This data set contains 9 point defects in crystals that contain aluminium. For each, UPET with PET-OMat-S provides the calculated change in volume per atom and distance to the site's neighbours.

```
crystal,crystal structure,defect,change in volume (%),mean distance to neighbours (Å)
Al6Ga,R-3m,"Pb-doped, cell of 28 atoms",4.29,2.9896
Al10WMo,P312,10% Zn,0.18,2.7889
Al2CS,R3m,7.14% Ge,-0.16,1.9943
LaScAl4,Pmma,"Cd-doped, cell of 24 atoms",0.98,2.7941
Al2PbS4,Cccm,"Zn-doped, cell of 28 atoms",0.47,2.3714
Al3Cu2,P-3m1,16.7% Sn,6.98,2.9154
Al2GaN3,Cm,"Hg-doped, cell of 36 atoms",2.59,2.2292
Nb2Al3Cu,P6_3/mmc,16.7% Pd,0.62,2.5237
LiAl,R-3m,"25% Mg, +2% biaxial strain in the (111) plane",2.03,2.8225
```

In most cases, a crystal whose change in volume per atom is larger also has a larger distance to the site's neighbours. The tendency does not hold for Hg-doped Al2GaN3 and Al10WMo with 10% Zn. Although Hg-doped Al2GaN3 has a larger change in volume per atom (2.59 %, against 0.18 % for Al10WMo with 10% Zn), its distance to the site's neighbours of 2.2292 Å is smaller than the 2.7889 Å of Al10WMo with 10% Zn. The table's largest distance to the site's neighbours belongs to Pb-doped Al6Ga (2.9896 Å), its smallest to Al2CS with 7.14% Ge (1.9943 Å).